We worked through 11 crystals of space group I-4m2 in Quantum ESPRESSO, computing the mean nearest-neighbour distance and effective electron mass of each with PBE, and the results went into the table below.

| crystal | mean nearest-neighbour distance (Å) | electron mass (mₑ) |
|---|---|---|
| ZrHfSi2O8 | 1.723 | 2.1 |
| ZrHfSiGeO8 | 1.775 | 1.6 |
| LuYV2O8 | 1.810 | 1.2 |
| Hf2SiSnO8 | 1.853 | 0.5 |
| LaScAs2O8 | 1.837 | 0.5 |
| HfSi2SnO8 | 1.724 | 0.4 |
| Mg5Te2SeS2 | 2.599 | 0.2 |
| Zn4CdS5 | 2.381 | 0.2 |
| Si3GePb4C8 | 2.024 | 0.1 |
| Zn4CdSe5 | 2.504 | 0.1 |
| Zn4CdTe5 | 2.698 | 0.1 |

The 6 crystals that contain oxygen had a mean effective electron mass of 1.1 mₑ, compared with 0.1 mₑ for the others. On the whole, effective electron mass and mean nearest-neighbour distance pulled in opposite directions here. Where the effective electron mass was larger, the mean nearest-neighbour distance was mostly smaller. Mg5Te2SeS2 and Si3GePb4C8 were among the cases that broke the trend. With 0.2 mₑ, Mg5Te2SeS2 had an effective electron mass that was larger than the 0.1 mₑ of Si3GePb4C8, and still its mean nearest-neighbour distance of 2.599 Å was larger than the 2.024 Å of Si3GePb4C8.

The calculations said nothing about whether all of these crystals can be made. A few of them exist only on paper.